The table lists the mean nearest-neighbour distance, transverse speed of sound and Young's modulus of 10 crystals that contain nickel. All values were calculated with SevenNet-0 in SevenNet 0.13.0.

```
crystal            mean nearest-neighbour distance (Å)  transverse speed of sound (km/s)  Young's modulus (GPa)
Co3NiCu2 (C2/m)                                 2.4812                             2.418                 142.21
Ni3Ir (Pmm2)                                    2.5219                             2.341                 192.81
ZrTa2NiSi4 (Pm)                                 2.4237                             2.374                 125.30
NiS (rock salt)                                 2.3699                             1.900                  58.61
FeCo2Ni (P3m1)                                  2.4277                             3.020                 221.76
Fe2Ni5Pd (Pmmm)                                 2.4862                             2.401                 143.00
NiTe (NiAs type)                                2.6530                             1.183                  33.95
SrMnNiAs2 (I-4m2)                               2.5673                             1.927                  59.32
ScNi2Ge2 (I4/mmm)                               2.4700                             1.802                  62.28
Al8NiCuIr2 (C222)                               2.5375                             1.365                  34.99
```

Where the Young's modulus is higher, the transverse speed of sound is mostly higher too. Ni3Ir and Co3NiCu2 do not fit the tendency. The Young's modulus is 192.81 GPa for Ni3Ir and 142.21 GPa for Co3NiCu2. The transverse speed of sound is 2.341 km/s for Ni3Ir and 2.418 km/s for Co3NiCu2, so the transverse speed of sound of Ni3Ir is lower. Of all entries, FeCo2Ni shows the highest Young's modulus (221.76 GPa). The lowest Young's modulus belongs to NiTe (33.95 GPa).